The table summarizes PBE results from GPAW for the density of states near the Fermi level and outward shift of the neighbours of 11 point defects in crystals that contain tantalum.

| crystal | crystal structure | defect | DOS within 0.4 eV of the Fermi level (states/eV per atom) | mean outward shift of neighbours (Å) |
|---|---|---|---|---|
| TaSi3C4 | P3m1 | Ta-on-Si antisite (site 1 of 3), cell of 32 atoms | 0.230 | 0.11 |
| HfTa3WC5 | R3m | C vacancy (site 1 of 5), cell of 29 atoms | 0.337 | 0.10 |
| TaNb2C3 | I4/mmm | C vacancy (next to 2 Nb and 4 Ta), cell of 29 atoms | 0.385 | 0.08 |
| TiTaAl6 | P4/mmm | Al-on-Ta antisite, cell of 32 atoms | 0.327 | 0.03 |
| TaP2 | I4/mmm | Ta-on-P antisite, cell of 27 atoms | 0.422 | 0.02 |
| TiTaWC3 | Amm2 | Ta vacancy (site 1 of 2), cell of 23 atoms | 0.330 | 0.01 |
| TaNb3C4 | P-6m2 | Ta-on-Nb antisite (site 2 of 2), cell of 32 atoms | 0.403 | -0.01 |
| TaCu | R-3m | Cu-on-Ta antisite, cell of 32 atoms | 0.732 | -0.02 |
| Ta3Al5 | Pmmm | Al vacancy (site 2 of 4), cell of 31 atoms | 0.478 | -0.04 |
| Ta2VOs | Heusler | Os vacancy, cell of 31 atoms | 0.867 | -0.07 |
| Ta7W | Im-3m | W vacancy, cell of 31 atoms | 1.199 | -0.11 |

At one end of the range sits the Ta-on-Si antisite in TaSi3C4, with an outward shift of the neighbours of 0.11 Å. At the other end is the W vacancy in Ta7W, with -0.11 Å. Looking down the table, the crystals with a higher density of states near the Fermi level mostly show a smaller outward shift of the neighbours. The C vacancy in HfTa3WC5 does not fit this tendency: its density of states near the Fermi level is higher than that of the Al-on-Ta antisite in TiTaAl6 (0.337 states/eV per atom against 0.327 states/eV per atom), yet its outward shift of the neighbours is larger (0.10 Å against 0.03 Å). On average, the outward shift of the neighbours comes to 0.06 Å for the 5 crystals that contain carbon and to -0.03 Å for the others.